Results for crystals of space group P4/mmm, density of states near the Fermi level and Fermi velocity

For 19 crystals of space group P4/mmm, I calculated density of states near the Fermi level and Fermi velocity with r2SCAN+rVV10 in VASP 6.6.1, and the table collects them. All calculations start from structures already relaxed with PBEsol. The column for mean atomic mass doesn't depend on the calculations at all, only on the formula.

```
crystal,mean atomic mass (u),DOS within 0.2 eV of the Fermi level (states/eV per atom),mean Fermi velocity (×10⁵ m/s)
Sc2PBr,50,1.12,2.79
LiSc,26,1.01,3.21
TiRuCN,44,0.74,3.49
TaVN2,65,0.70,4.86
AgMo,102,0.67,6.14
TaCo2Rh,100,0.66,3.50
Be2PtRu,79,0.57,5.16
Zn2AuRe,128,0.52,4.62
TiVCN,31,0.52,5.01
CoNiSi2,43,0.48,4.30
TiWCN,64,0.44,7.20
Zn2CoAu,97,0.44,5.73
Tl2PBr,130,0.37,7.03
NbW3,161,0.35,8.25
NaBi,116,0.35,11.21
Al2RhRu,64,0.34,6.69
TaNbC2,74,0.31,9.08
InAg2Sn,112,0.31,12.20
Zn2CrAu,95,0.31,6.10
```

AgMo and Zn2CrAu have nearly the same Fermi velocity (6.14 ×10⁵ m/s and 6.10 ×10⁵ m/s), yet their density of states near the Fermi level differs clearly, 0.67 states/eV per atom against 0.31 states/eV per atom. In general, a higher Fermi velocity goes with a lower density of states near the Fermi level in this table. AgMo goes against this: its Fermi velocity is higher than that of CoNiSi2 (6.14 ×10⁵ m/s against 4.30 ×10⁵ m/s), yet its density of states near the Fermi level is higher, 0.67 states/eV per atom against 0.48 states/eV per atom. The same thing happens with TiWCN and Zn2CrAu. Although TiWCN has a higher Fermi velocity (7.20 ×10⁵ m/s vs. 6.10 ×10⁵ m/s), its density of states near the Fermi level is higher, with 0.44 states/eV per atom for TiWCN against 0.31 states/eV per atom for Zn2CrAu.